## Results for crystals that contain magnesium: volume per atom, shear modulus and density of states near the Fermi level

The table below lists the volume per atom, shear modulus and density of states near the Fermi level of 6 crystals that contain magnesium, calculated with HISS in the unnamed code.

```
crystal	volume per atom (Å³)	shear modulus (GPa)	DOS within 0.2 eV of the Fermi level (states/eV per atom)
BaMgAl3 (I-4m2)	24.98	39.8	0.27
BaMgGa3 (I-4m2)	23.62	37.9	0.28
BaMgSi3 (I-4m2)	22.15	12.8	0.25
Mg2Sc6C (Fm-3m)	21.90	47.1	0.40
Mg2Sc6N (Fm-3m)	21.20	49.7	0.58
Mg2Sc6O (Fm-3m)	21.02	46.2	0.69
```

The shear modulus ranges from 12.8 GPa for BaMgSi3 to 49.7 GPa for Mg2Sc6N. In general, a higher shear modulus goes with a higher density of states near the Fermi level, although the trend is not strict. The trend does not hold for BaMgAl3 and BaMgGa3. Although the shear modulus of BaMgAl3 is higher, at 39.8 GPa compared with 37.9 GPa, its density of states near the Fermi level is lower: 0.27 states/eV per atom against 0.28 states/eV per atom.